# Crystals that contain calcium compared by band gap and effective hole mass

This table gives calculated band gap and effective hole mass of 6 crystals that contain calcium. The calculations were done with PBEsol in GPAW. The mean atomic mass is not a calculated result. It follows from the chemical formula.

```
crystal,structure,mean atomic mass (u),band gap (eV),hole mass (mₑ)
CaYScTe2Se2,P2/m,83.9,0.484,0.3
Ca5As3H,P6_3/mcm,47.4,0.368,0.2
CaTiSb2S6,R3,52.4,0.675,0.5
SrCaH4,Pmc2_1,22.0,2.842,2.8
Ca2Mg3CdSb4,Cm,75.3,0.590,0.2
CaMg3Te8,R-3,94.5,1.198,0.5
```

The largest band gap belongs to SrCaH4 with 2.842 eV, the smallest band gap to Ca5As3H with 0.368 eV. Most crystals with a larger effective hole mass also have a larger band gap, with some exceptions. Compare CaYScTe2Se2 and Ca2Mg3CdSb4. With 0.3 mₑ, the effective hole mass of CaYScTe2Se2 is larger than the 0.2 mₑ of Ca2Mg3CdSb4, yet its band gap, 0.484 eV, is smaller than 0.590 eV.